This entry collects effective electron mass, Poisson's ratio and bulk modulus of 9 crystals of space group C2/c, each obtained with PBEsol in the unnamed code.

```
crystal	electron mass (mₑ)	Poisson's ratio	bulk modulus (GPa)
Na2Al3AgO6	0.40	0.29	146.66
LuBiO4	0.24	0.32	143.53
LaBiO4	0.37	0.31	119.33
Ca2In2O5	0.22	0.31	113.74
CaCdSi2O6	0.42	0.32	95.91
LaNbS4	0.38	0.33	73.22
MgTeH2O5	0.51	0.25	41.19
Rb2KF3	0.49	0.28	29.93
Na3ClF2	0.49	0.24	25.18
```

- As a rule, though not strictly, the effective electron mass falls as the bulk modulus rises in this table.
- Compare Na2Al3AgO6 with Ca2In2O5: the bulk modulus is 146.66 GPa against 113.74 GPa, while the effective electron mass is 0.40 mₑ against 0.22 mₑ, so the effective electron mass of Na2Al3AgO6 is larger despite its higher bulk modulus.
- The 6 crystals that contain oxygen have a mean bulk modulus of 110.06 GPa, the others one of 42.78 GPa.
- The bulk modulus of Na2Al3AgO6, 146.66 GPa, is the highest bulk modulus listed, while that of Na3ClF2, 25.18 GPa, is the lowest bulk modulus.